We calculated the lattice parameter b and formation energy of 13 crystals of space group P2/m that contain sulfur with PBE+D3(BJ), running the calculations in VASP. The table gathers the results. One column needs no calculation at all: the mean atomic mass comes straight from the formula.

```json
[
  {"crystal": "VSn3S8", "b (Å)": 3.568, "mean atomic mass (u)": 55.30, "formation energy (eV/atom)": -0.57},
  {"crystal": "Sn2TeSe2S", "b (Å)": 3.866, "mean atomic mass (u)": 92.50, "formation energy (eV/atom)": -0.31},
  {"crystal": "Mo2SeS3", "b (Å)": 3.180, "mean atomic mass (u)": 61.18, "formation energy (eV/atom)": -0.92},
  {"crystal": "VAlS4", "b (Å)": 3.242, "mean atomic mass (u)": 34.36, "formation energy (eV/atom)": -0.87},
  {"crystal": "InAsS4", "b (Å)": 3.529, "mean atomic mass (u)": 53.00, "formation energy (eV/atom)": -0.20},
  {"crystal": "TiMoS4", "b (Å)": 3.241, "mean atomic mass (u)": 45.34, "formation energy (eV/atom)": -1.04},
  {"crystal": "HfSnTe2S2", "b (Å)": 3.700, "mean atomic mass (u)": 102.75, "formation energy (eV/atom)": -0.76},
  {"crystal": "HfTiSe2S2", "b (Å)": 3.545, "mean atomic mass (u)": 74.74, "formation energy (eV/atom)": -1.38},
  {"crystal": "GaPSe2S2", "b (Å)": 3.343, "mean atomic mass (u)": 53.79, "formation energy (eV/atom)": -0.20},
  {"crystal": "ZrTaTe2S2", "b (Å)": 3.526, "mean atomic mass (u)": 98.58, "formation energy (eV/atom)": -0.97},
  {"crystal": "ZrHf2SnS8", "b (Å)": 3.621, "mean atomic mass (u)": 68.62, "formation energy (eV/atom)": -1.36},
  {"crystal": "Bi2Se2S", "b (Å)": 4.103, "mean atomic mass (u)": 121.59, "formation energy (eV/atom)": -0.41},
  {"crystal": "TiPtSe2S2", "b (Å)": 3.545, "mean atomic mass (u)": 77.50, "formation energy (eV/atom)": -0.75}
]
```

Start by finding the ends of the range. Bi2Se2S has the largest lattice parameter b in the table, 4.103 Å, and Mo2SeS3 has the smallest lattice parameter b, 3.180 Å. In this table, lattice parameter b and mean atomic mass tend to move in the same direction, with a larger lattice parameter b in most cases pairing with a higher mean atomic mass. VSn3S8 and ZrTaTe2S2 run against this tendency. VSn3S8 has the larger lattice parameter b of the two (3.568 Å and 3.526 Å), while its mean atomic mass is lower (55.30 u and 98.58 u). A second case worth looking at involves InAsS4 and Mo2SeS3. Here InAsS4 has the larger lattice parameter b, with 3.529 Å against 3.180 Å for Mo2SeS3. Its mean atomic mass, however, is lower, at 53.00 u compared with 61.18 u for Mo2SeS3. Even with nearly equal lattice parameter b, at 3.529 Å for InAsS4 and 3.526 Å for ZrTaTe2S2, the two crystals differ clearly in mean atomic mass, which is 53.00 u and 98.58 u.